For 21 crystals that contain indium, the shear modulus and mean nearest-neighbour distance were calculated in VASP at the PBEsol level and are listed in the table.

| crystal | structure | shear modulus (GPa) | mean nearest-neighbour distance (Å) |
|---|---|---|---|
| Al2InN3 | I-4m2 | 88 | 1.947 |
| Sc2GaInO6 | Cm | 48 | 1.997 |
| MgTiIn2N4 | P-6m2 | 51 | 2.070 |
| Sc3In2N5 | Immm | 122 | 2.246 |
| YSc2InN4 | C2/m | 122 | 2.272 |
| ZrInN2 | P4/mmm | 81 | 2.301 |
| Y3Sc2InN6 | P2/m | 118 | 2.320 |
| In4P3N | P-43m | 33 | 2.346 |
| GaInAg2S4 | I-42m | 19 | 2.370 |
| AlGa2In3P6 | Pm | 40 | 2.402 |
| GaInAsP | R3m | 36 | 2.469 |
| In2CuSbS2 | I-4m2 | 20 | 2.477 |
| GaIn3SbP3 | Amm2 | 32 | 2.486 |
| Al2GaIn2As5 | R3m | 34 | 2.488 |
| Al2In3SbAs4 | Cm | 29 | 2.550 |
| GaIn4Sb2P3 | R3m | 24 | 2.576 |
| In2AsP | Pmm2 | 29 | 2.581 |
| InCdAsTe | R3m | 19 | 2.668 |
| Li3In2 | R-3m | 24 | 2.817 |
| LuIn2Si | P4/mmm | 32 | 2.984 |
| CaIn | CsCl type | 23 | 3.288 |

Sorting by mean nearest-neighbour distance roughly reverses the order by shear modulus: a larger mean nearest-neighbour distance mostly goes with a lower shear modulus. LuIn2Si and GaInAg2S4 break the pattern. LuIn2Si has the larger mean nearest-neighbour distance, 2.984 Å to 2.370 Å, but its shear modulus is higher, 32 GPa to 19 GPa. The 4 crystals that contain scandium have a mean shear modulus of 102 GPa, the others one of 36 GPa. Similar mean nearest-neighbour distances do not imply similar shear moduli: ZrInN2 and In4P3N have mean nearest-neighbour distances of 2.301 Å and 2.346 Å but shear moduli of 81 GPa and 33 GPa.